# Poisson's ratio and elastic constant C12 of crystals that contain zinc

The rows hold 12 crystals that contain zinc. Their Poisson's ratio and elastic constant C12 are calculated values, obtained with PET-OMat-S+D3(BJ) in UPET 0.3.1. The mean atomic mass is not a calculated result. It follows from the formula.

<table>
<tr><th>crystal</th><th>mean atomic mass (u)</th><th>Poisson's ratio</th><th>C12 (GPa)</th></tr>
<tr><td>LiZnAs (half-Heusler)</td><td>49.08</td><td>0.162</td><td>29</td></tr>
<tr><td>ZnAl2Se4 (I-4)</td><td>62.18</td><td>0.236</td><td>31</td></tr>
<tr><td>ZnAlGaSe4 (I-4)</td><td>68.28</td><td>0.239</td><td>30</td></tr>
<tr><td>Zn2SeS (P-4m2)</td><td>60.45</td><td>0.307</td><td>32</td></tr>
<tr><td>Zn5Te3Se2 (I-4m2)</td><td>86.76</td><td>0.308</td><td>24</td></tr>
<tr><td>Zn3TeSe2 (I-4m2)</td><td>80.28</td><td>0.314</td><td>27</td></tr>
<tr><td>Zn6TeS5 (P31m)</td><td>56.68</td><td>0.316</td><td>54</td></tr>
<tr><td>Zn3CdTe2Se2 (P3m1)</td><td>90.21</td><td>0.341</td><td>39</td></tr>
<tr><td>MgZnSe2 (P3m1)</td><td>61.91</td><td>0.344</td><td>45</td></tr>
<tr><td>ZnCdHgTe3 (P3m1)</td><td>126.86</td><td>0.346</td><td>34</td></tr>
<tr><td>ZnHgS2 (P3m1)</td><td>82.52</td><td>0.349</td><td>46</td></tr>
<tr><td>CdZnS2 (P3m1)</td><td>60.48</td><td>0.351</td><td>50</td></tr>
</table>

Elastic constant C12 and Poisson's ratio go together, as a rule. A higher elastic constant C12 mostly comes with a higher Poisson's ratio. Exceptions exist. Take ZnAl2Se4: its elastic constant C12, 31 GPa, is higher than that of Zn5Te3Se2, 24 GPa. Yet its Poisson's ratio, 0.236, is lower than that of Zn5Te3Se2, 0.308. The mean Poisson's ratio is 0.346 for the 3 crystals that contain cadmium, and 0.286 for the rest.